Maximum gap near the Fermi level and distance to the site's neighbours of aluminium-doped crystals

Calculated maximum gap near the Fermi level and distance to the site's neighbours are given for 12 aluminium-doped crystals. The calculations were done with r2SCAN in VASP.

<table>
<tr><th>crystal</th><th>crystal structure</th><th>defect</th><th>max. gap near the Fermi level (eV)</th><th>mean distance to neighbours (Å)</th></tr>
<tr><td>CdTe</td><td>zinc blende</td><td>Al-doped, cell of 32 atoms</td><td>1.11</td><td>2.6788</td></tr>
<tr><td>Cd3HgSeS3</td><td>R3m</td><td>Al-doped, cell of 32 atoms</td><td>0.80</td><td>2.3346</td></tr>
<tr><td>InCuO2</td><td>R-3m</td><td>Al-doped, cell of 28 atoms</td><td>0.80</td><td>1.9465</td></tr>
<tr><td>Cd4Hg2SeS5</td><td>P3m1</td><td>Al-doped, cell of 36 atoms</td><td>0.78</td><td>2.3728</td></tr>
<tr><td>CaMgF4</td><td>I4_1md</td><td>Al-doped, cell of 24 atoms</td><td>6.63</td><td>1.8414</td></tr>
<tr><td>CdPbSe2</td><td>P6_3mc</td><td>Al-doped, cell of 32 atoms</td><td>1.32</td><td>2.4197</td></tr>
<tr><td>SiGe</td><td>zinc blende</td><td>Al-doped, cell of 32 atoms</td><td>0.71</td><td>2.4476</td></tr>
<tr><td>BeSnAs2</td><td>I-42d</td><td>Al-doped, cell of 32 atoms</td><td>0.99</td><td>2.4716</td></tr>
<tr><td>SnO2</td><td>P4_2/mnm</td><td>Al-doped, cell of 24 atoms</td><td>2.15</td><td>1.9469</td></tr>
<tr><td>Mg4ZnO5</td><td>C2/m</td><td>Al-doped, cell of 30 atoms</td><td>3.98</td><td>1.9693</td></tr>
<tr><td>BaSi6N8O</td><td>Imm2</td><td>Al-doped, cell of 32 atoms</td><td>4.51</td><td>1.7941</td></tr>
<tr><td>CsCdF3</td><td>cubic perovskite</td><td>Al-doped, cell of 35 atoms</td><td>4.02</td><td>1.8457</td></tr>
</table>

When the crystals are compared, a larger maximum gap near the Fermi level is usually matched by a smaller distance to the site's neighbours. One exception is Al-doped CdTe compared with Al-doped Cd4Hg2SeS5: Al-doped CdTe has the larger maximum gap near the Fermi level of the two (1.11 eV against 0.78 eV), yet its distance to the site's neighbours is larger (2.6788 Å against 2.3728 Å). Of all entries, the maximum gap near the Fermi level of Al-doped CaMgF4 is largest (6.63 eV). That of Al-doped SiGe is smallest (0.71 eV). A mean maximum gap near the Fermi level of 0.97 eV is obtained for the 3 crystals that contain selenium. The remaining crystals give 2.77 eV.